Values of densities of states near the Fermi level in crystals of space group P4/mmm

For 7 crystals of space group P4/mmm, the densities of states near the Fermi level were calculated with PBE in SIESTA and are given below. Geometries were taken from a prior relaxation with PBEsol. No calculation is involved in the mean atomic mass. It is fixed by the formula.

```
crystal	mean atomic mass (u)	DOS within 0.2 eV of the Fermi level (states/eV per atom)
V2GaAgO6	37.55	0.304
MgZn5P	54.60	0.265
HfTiC2	62.59	0.148
Mn3Zn4W	76.27	0.521
ZrZn4Bi2As2	102.28	0.395
TaNb2Ru3	111.66	0.988
NbRe3	162.88	0.877
```

The density of states near the Fermi level follows the mean atomic mass in most cases: a higher mean atomic mass, a higher density of states near the Fermi level. HfTiC2 and V2GaAgO6 do not follow this: HfTiC2 has the higher mean atomic mass (62.59 u against 37.55 u), but its density of states near the Fermi level is lower (0.148 states/eV per atom against 0.304 states/eV per atom).